I computed gap between filled and empty levels and maximum atomic spin moment for 7 point defects in crystals that contain oxygen with PBE+D3(BJ), using CP2K. The results are in the table. The structures were relaxed beforehand with r2SCAN.

\begin{tabular}{lrrrr}
\hline
crystal & crystal structure & defect & gap between filled and empty levels (eV) & max. spin moment of an atom (μB) \\
\hline
SiO2 & C2 & H interstitial, cell of 25 atoms & 5.314 & 0.97 \\
SiGeN2O & P2\_1 & 25\% As & 0.891 & 0.92 \\
NaMgBO3 & C2/c & 16.7\% Ge & 0.936 & 0.63 \\
AlInO3 & P6\_3/mmc & P-doped, cell of 30 atoms & 0.000 & 0.59 \\
LuAl2GaO6 & R3 & Al vacancy (site 2 of 2), cell of 39 atoms & 0.410 & 0.47 \\
ZnSiO3 & R32 & Zn vacancy, cell of 39 atoms & 0.000 & 0.26 \\
ZnCd5O6 & P-3m1 & O vacancy (site 3 of 3), cell of 35 atoms & 0.000 & 0.02 \\
\hline
\end{tabular}

The 3 crystals that contain silicon have a mean gap between filled and empty levels of 2.068 eV. The others average 0.337 eV. Crystals with a larger gap between filled and empty levels mostly have a larger maximum atomic spin moment too. Compare NaMgBO3 with 16.7% Ge and SiGeN2O with 25% As. The gap between filled and empty levels of NaMgBO3 with 16.7% Ge is larger (0.936 eV against 0.891 eV), but its maximum atomic spin moment, 0.63 μB, is smaller than that of SiGeN2O with 25% As, 0.92 μB.